# Computed mean nearest-neighbour distance and band gap for single layers

This table lists 10 single layers. For each one it gives the mean nearest-neighbour distance and band gap. All values were calculated with r2SCAN+D3(BJ) in the unnamed plane-wave code.

```
crystal     mean nearest-neighbour distance (Å)  band gap (eV)
NbWSeS3                                    2.44           0.00
ScSbTeSe2                                  2.81           0.86
GaInTe2                                    2.68           1.76
GaInSe2                                    2.51           1.99
Hf3TaSe6S2                                 2.58           0.00
Hf3TiTe8                                   2.84           0.00
CuSnO2                                     2.00           0.00
GaInS2                                     2.43           2.42
W2MoSeS5                                   2.41           1.84
W2MoTe3S3                                  2.52           1.22
```

For the mean nearest-neighbour distance, the two ends are Hf3TiTe8 at 2.84 Å and CuSnO2 at 2.00 Å. What about the mean nearest-neighbour distance and the band gap? In this table I don't see a clear link between them. Compare NbWSeS3 and W2MoSeS5. The mean nearest-neighbour distance is almost the same, 2.44 Å and 2.41 Å. The band gap isn't: 0.00 eV against 1.84 eV.